### Calculated density of states near the Fermi level, defect formation energy and maximum shift of a host atom for point defects in crystals that contain nitrogen

For 8 point defects in crystals that contain nitrogen, I give the density of states near the Fermi level, defect formation energy and maximum shift of a host atom below. These are calculated values, obtained with PBEsol as implemented in Quantum ESPRESSO 7.5.

| crystal | crystal structure | defect | DOS within 0.4 eV of the Fermi level (states/eV per atom) | defect formation energy (eV) | max. shift of a host atom (Å) |
|---|---|---|---|---|---|
| Zr3Hf2N5 | C2/m | Zr vacancy (site 1 of 2), cell of 29 atoms | 0.256 | 2.867 | 0.105 |
| ZrTiCN | R3m | C vacancy, cell of 27 atoms | 0.308 | 1.047 | 0.146 |
| ZrNb3C2N2 | P3m1 | H interstitial, cell of 33 atoms | 0.352 | 0.794 | 0.048 |
| TiWN2 | P-3m1 | N vacancy, cell of 35 atoms | 0.357 | 3.572 | 0.064 |
| HfTiN2 | P4/mmm | Hf-on-Ti antisite, cell of 32 atoms | 0.361 | −0.116 | 0.055 |
| MoN | P6_3/mmc | C interstitial, cell of 33 atoms | 0.363 | 3.583 | 0.834 |
| Hf8N5 | P-4m2 | O interstitial, cell of 27 atoms | 0.434 | −4.756 | 0.021 |
| Zr3CN | R32 | O interstitial, cell of 31 atoms | 0.495 | −5.826 | 2.420 |

For maximum shift of a host atom, the range runs from 0.021 Å for the O interstitial in Hf8N5 up to 2.420 Å for the O interstitial in Zr3CN. There is no evident trend connecting the maximum shift of a host atom with the defect formation energy in these data.